The table below collects the minimum direct gaps for 8 crystals that contain antimony, computed with PBE in GPAW. For the structures, we used ones already relaxed with PBEsol, a separate method from the one used here. The mean atomic mass column isn't a calculated result, since it simply follows from the formula.

\begin{tabular}{lrr}
\hline
crystal & mean atomic mass (u) & minimum direct gap (eV) \\
\hline
Li3Sb (Fm-3m) & 36 & 2.5 \\
K2ZrSb2S6 (P-3) & 55 & 1.6 \\
Na3SbS3 (R3c) & 41 & 2.6 \\
KHf2SbO6 (I-42m) & 61 & 1.9 \\
K2SrCdSb2 (Pmc2\_1) & 87 & 0.4 \\
NaLiSb2F12 (R-3m) & 31 & 5.0 \\
Al6SbAsP4 (Cm) & 40 & 1.1 \\
TlSbI4 (Cmmm) & 139 & 0.7 \\
\hline
\end{tabular}

Most of the time, the crystal with the larger minimum direct gap is the one with the lower mean atomic mass. One exception is KHf2SbO6 against Al6SbAsP4: KHf2SbO6 has the larger minimum direct gap (1.9 eV against 1.1 eV), yet its mean atomic mass is higher, 61 u against 40 u. Nothing in the table has a minimum direct gap above that of NaLiSb2F12, 5.0 eV, or below that of K2SrCdSb2, 0.4 eV.